**Gallium vacancies: defect formation energy, maximum shift of a host atom and outward shift of the neighbours**

This table holds defect formation energy, maximum shift of a host atom and outward shift of the neighbours of 6 gallium vacancies. None of it is measured. I calculated everything with MACE-MPA-0 in MACE 0.3.16.

```
crystal     crystal structure                                      defect  defect formation energy (eV)  max. shift of a host atom (Å)  mean outward shift of neighbours (Å)
Ga4InP5                   R3m  Ga vacancy (site 3 of 4), cell of 29 atoms                           3.0                           0.17                                 -0.11
MgGa2O4                  Imma  Ga vacancy (4-fold site), cell of 27 atoms                           9.3                           0.28                                  0.22
Al2Ga2InN5                 Cm  Ga vacancy (site 2 of 2), cell of 29 atoms                           7.0                           0.28                                  0.23
AlGa5As6                 P3m1  Ga vacancy (site 2 of 5), cell of 35 atoms                           2.4                           0.30                                 -0.24
GaInBiAs                  R3m                Ga vacancy, cell of 27 atoms                           0.5                           0.32                                 -0.31
Ga2AsN                   P3m1  Ga vacancy (4-fold site), cell of 35 atoms                           1.0                           0.40                                  0.24
```

The maximum shift of a host atom ranges from 0.17 Å for the Ga vacancy in Ga4InP5 to 0.40 Å for the Ga vacancy in Ga2AsN. The defect formation energy and the maximum shift of a host atom tend to move in opposite directions here. Compare the Ga vacancy in MgGa2O4 and the Ga vacancy in Ga4InP5. The defect formation energy of the Ga vacancy in MgGa2O4 is higher (9.3 eV against 3.0 eV), but its maximum shift of a host atom, 0.28 Å, is larger than that of the Ga vacancy in Ga4InP5, 0.17 Å. The energies assume neutral defects. Atoms added or removed come from or go to the pure elements.